# Worked example: volume per atom and density of crystals of space group I4mm that contain oxygen

Here we look at 14 crystals of space group I4mm that contain oxygen. For each one, the volume per atom and density were calculated with PET-OMat-S+D3(BJ), using UPET.

```
crystal    volume per atom (Å³)  density (g/cm³)
HfWO5                     19.61              5.3
TaNbO5                    19.33              4.3
YBiTeO2                   19.28              7.9
WSnO5                     19.03              4.8
TaSbO5                    18.67              4.9
TiWO5                     17.81              4.2
MgSn3O4                   17.11              5.4
ZnSn3O4                   17.09              5.9
KNa2CuO2                  16.58              3.0
WGeO5                     16.52              4.8
SrLaGaO4                  13.39              6.4
BaTi2PbO6                 12.98              6.9
Li2TaNbO6                 12.67              5.0
Mg2ZnSnO4                 11.62              5.3
```

The largest volume per atom in this table is that of HfWO5, 19.61 Å³, while the smallest is that of Mg2ZnSnO4, 11.62 Å³. There is no clear link between the density and the volume per atom among these crystals. A useful rule is that density equals the mean atomic mass divided by the volume per atom. For a mass in u and a volume in Å³, multiply by 1.6605 to obtain g/cm³.